Calculated band gaps of crystals that contain sodium

The table that follows gathers 17 crystals that contain sodium together with their band gaps. The values are not measured but calculated, with PBE0 as implemented in VASP. Before these calculations, I relaxed the structures with a different method, r2SCAN. Note that only the mean atomic mass is not calculated here: it is determined by the formula.

| crystal | mean atomic mass (u) | band gap (eV) |
|---|---|---|
| Na3CrI6 (P-31c) | 88.24 | 2.874 |
| Na4HgSb2 (R-3m) | 76.58 | 1.907 |
| Na4HgAs2 (R-3m) | 63.20 | 1.831 |
| Na3CrBr6 (P-31c) | 60.04 | 4.010 |
| Na4HgP2 (R-3m) | 50.64 | 2.297 |
| NaAgCl2 (P-3m1) | 50.44 | 3.866 |
| NaAgCl2 (P3m1) | 50.44 | 4.256 |
| NaLaHfTiO6 (F-43m) | 48.43 | 4.690 |
| NaAuH2S2 (Pm) | 47.68 | 2.850 |
| K2Na2IClO (I4mm) | 43.22 | 3.371 |
| NaAsCO (R3m) | 31.48 | 4.338 |
| K2Na2Cl2O (I4/mmm) | 30.15 | 3.230 |
| Na2SeO4 (Fddd) | 26.99 | 6.385 |
| Na2CrNiF7 (Imma) | 26.33 | 6.086 |
| NaCuH2S2 (Pm) | 25.45 | 3.689 |
| Na3CrF6 (P-31c) | 23.50 | 6.857 |
| NaLiH2S2 (Pm) | 16.01 | 5.294 |

The largest band gap in the table belongs to Na3CrF6 and the smallest to Na4HgAs2. On the whole, crystals with a larger band gap have a lower mean atomic mass, although there are exceptions.

A counterexample: Na3CrBr6 (band gap 4.010 eV, mean atomic mass 60.04 u) and NaAuH2S2 (band gap 2.850 eV, mean atomic mass 47.68 u). The band gap of Na3CrBr6 is larger, yet its mean atomic mass is higher. Likewise, NaAgCl2 (P3m1) has a larger band gap than K2Na2Cl2O, at 4.256 eV against 3.230 eV, while its mean atomic mass of 50.44 u is nonetheless higher than the value of 30.15 u for K2Na2Cl2O. Averaged over the 3 crystals that contain mercury, the band gap is 2.012 eV. For the remaining crystals the mean is 4.414 eV.